## Crystals of four elements, calculated volume per atom, minimum direct gap and maximum zone-centre phonon frequency without LO shift

Logged here are 15 crystals of four elements with their volume per atom, minimum direct gap and maximum zone-centre phonon frequency without LO shift, computed at the AM05 level using SIESTA.

\begin{tabular}{lrrrr}
\hline
crystal & structure & volume per atom (Å³) & minimum direct gap (eV) & max. phonon at Γ, no LO shift (cm⁻¹) \\
\hline
Mg2ZnCdO4 & P4/mmm & 10.74 & 2.190 & 549.19 \\
Ba2CuClO2 & R-3m & 24.89 & 2.487 & 641.52 \\
Mg2SiSnO6 & Cm & 11.92 & 2.126 & 931.07 \\
Cu2HgGeS4 & I-42m & 19.95 & 0.184 & 368.19 \\
CsLiWO4 & F-43m & 21.51 & 4.765 & 989.89 \\
Na2AlGaS4 & I-4 & 22.94 & 3.170 & 450.34 \\
InCd2AgSe4 & I-42m & 28.12 & 0.254 & 205.39 \\
Ba2TaAlO6 & Fm-3m & 12.66 & 3.563 & 775.74 \\
K2TaSbO6 & Fm-3m & 12.83 & 1.950 & 855.49 \\
Mg3PbSe2S2 & Cmmm & 21.72 & 2.187 & 291.51 \\
Ba2NbAlO6 & Fm-3m & 12.61 & 2.970 & 758.22 \\
YSc2InN4 & I4/mmm & 12.50 & 0.570 & 542.75 \\
KGeI2Br & P4/mmm & 37.91 & 0.225 & 73.80 \\
NaBiSeS & R3m & 25.66 & 1.527 & 223.19 \\
GaInAsP & Pmm2 & 24.37 & 0.322 & 322.19 \\
\hline
\end{tabular}

Where the maximum zone-centre phonon frequency without LO shift is higher, the minimum direct gap is mostly larger as well, though not in every case. Compare K2TaSbO6 and Na2AlGaS4. Although K2TaSbO6 has the higher maximum zone-centre phonon frequency without LO shift (855.49 cm⁻¹, with 450.34 cm⁻¹ for Na2AlGaS4), its minimum direct gap is smaller, at 1.950 eV against 3.170 eV. Mean minimum direct gap: 0.382 eV for the 3 crystals that contain indium, 2.279 eV for all the others. The largest minimum direct gap in the table belongs to CsLiWO4 (4.765 eV), and the smallest to Cu2HgGeS4 (0.184 eV).